Using PBE in GPAW, we calculated the lattice parameter a and maximum atomic spin moment of 8 crystals of space group Fmm2 that contain boron, and the results are collected in the table below.

| crystal | a (Å) | max. spin moment of an atom (μB) |
|---|---|---|
| CoNi2PtB2 | 4.42 | 0.948 |
| Fe2NiPtB2 | 4.39 | 2.150 |
| Fe2NiPdB2 | 4.37 | 2.115 |
| Fe2NiRuB2 | 4.34 | 2.088 |
| MnFe2NiB2 | 4.25 | 2.192 |
| Fe2CoNiB2 | 4.21 | 1.904 |
| FeCoNi2B2 | 4.21 | 2.092 |
| MnCoNi2B2 | 4.20 | 2.073 |

In this table, the lattice parameter a does not rise or fall in any consistent way with the maximum atomic spin moment. For lattice parameter a, CoNi2PtB2 sits at the upper end of the table with 4.42 Å and MnCoNi2B2 at the lower end with 4.20 Å. Those 4 crystals that contain cobalt come out at 4.26 Å for the mean lattice parameter a, and the remaining crystals at 4.34 Å.

Calculations of this type do not settle whether every crystal listed here can be made, and some of them are purely hypothetical.